In the table that follows, 11 films with (11-20) faces are listed together with their surface energy, electron affinity and ionisation energy. These values were not measured but calculated, with PBE in CP2K.

| crystal | crystal structure | film | surface energy (J/m²) | electron affinity (eV) | ionisation energy (eV) |
|---|---|---|---|---|---|
| AlGaO3(11-20) | R-3 | 4.9 Å | 1.5 | 4.8 | 6.756 |
| InN(11-20) | wurtzite | 3.6 Å | 1.1 | 4.4 | 5.557 |
| MgSnAs2(11-20) | R3m | 6.4 Å | 0.5 | 5.0 | 5.116 |
| WSi3C4(11-20) | P3m1 | 6.2 Å | 2.3 | 4.9 | 5.038 |
| TlSbTe2(11-20) | R-3m | 9.0 Å | 0.2 | 3.7 | 4.568 |
| Pb3TeSeS(11-20) | P3m1 | 6.6 Å | 0.4 | 3.8 | 4.479 |
| Pb4SeS3(11-20) | R-3m | 10.7 Å | 0.5 | 4.3 | 4.402 |
| Ti2PBr(11-20) | P-6m2 | 5.0 Å | 0.8 | 4.3 | 4.309 |
| ScSb3Te2Se(11-20) | R3m | 8.3 Å | -0.1 | 4.2 | 4.214 |
| YAuGe(11-20) | P6_3mc | 9.0 Å | 1.3 | 3.9 | 3.963 |
| BaHfO2(11-20) | R3m | 7.4 Å | 0.0 | 2.2 | 2.235 |

Crystals with a larger electron affinity tended to have a higher ionisation energy as well. An exception was found in Ti2PBr(11-20) and TlSbTe2(11-20). Although the electron affinity was larger for Ti2PBr(11-20) (4.3 eV) than for TlSbTe2(11-20) (3.7 eV), the ionisation energy of Ti2PBr(11-20) was lower: 4.309 eV against 4.568 eV. Among the crystals of the table, AlGaO3(11-20) had the highest ionisation energy, at 6.756 eV, and BaHfO2(11-20) the lowest, at 2.235 eV.